Results for crystals of three elements: transverse speed of sound and bulk modulus

Listed below are 9 crystals of three elements with their transverse speed of sound and bulk modulus, as obtained from PET-OMat-S calculations in UPET 0.3.1. Unlike the other columns, the mean atomic mass is determined by the composition alone and does not come from the calculations.

```
crystal                transverse speed of sound (km/s)  bulk modulus (GPa)  mean atomic mass (u)
NiCuSi (half-Heusler)                               1.4              146.55                 50.11
Zn2AuRe (P4/mmm)                                    1.5              152.06                128.49
CdPb5S6 (C2/m)                                      1.7               53.96                111.73
SrGa2As2 (P2_1/c)                                   2.2               39.78                 75.38
Cd3SeS2 (P-3m1)                                     2.3               66.64                 80.05
Fe2CoRh (Heusler)                                   2.3              171.89                 68.38
SrPH (R3m)                                          2.6               34.84                 39.87
SrGaSi (Pmna)                                       2.6               47.55                 61.81
CoNi2Cu (C2/m)                                      3.0              185.83                 59.97
```

The bulk modulus and the mean atomic mass appear to be unrelated for the crystals listed here. A mean bulk modulus of 40.72 GPa is obtained for the 3 crystals that contain strontium, compared with 129.49 GPa for the others. At the upper end of the range of bulk modulus lies CoNi2Cu with 185.83 GPa. At the lower end lies SrPH with 34.84 GPa.